The table lists the maximum shift of a host atom and outward shift of the neighbours of 6 bromine vacancies, calculated with PBEsol in Quantum ESPRESSO 7.5.

| crystal | crystal structure | defect | max. shift of a host atom (Å) | mean outward shift of neighbours (Å) |
|---|---|---|---|---|
| AgBr | rock salt | Br vacancy, cell of 31 atoms | 0.84 | −0.84 |
| CsBrF4 | Immm | Br vacancy (site 1 of 2), cell of 23 atoms | 0.49 | −0.01 |
| K2BrCl | P4/mmm | Br vacancy, cell of 31 atoms | 0.04 | 0.00 |
| Cs2BrCl | P4/mmm | Br vacancy, +1.2% biaxial strain in the (001) plane, cell of 31 atoms | 0.01 | 0.00 |
| RbBr | rock salt | Br vacancy, cell of 31 atoms | 0.01 | 0.01 |
| CaBrF | P4/nmm | Br vacancy, cell of 23 atoms | 0.01 | 0.00 |

The outward shift of the neighbours broadly decreases as the maximum shift of a host atom increases across the table.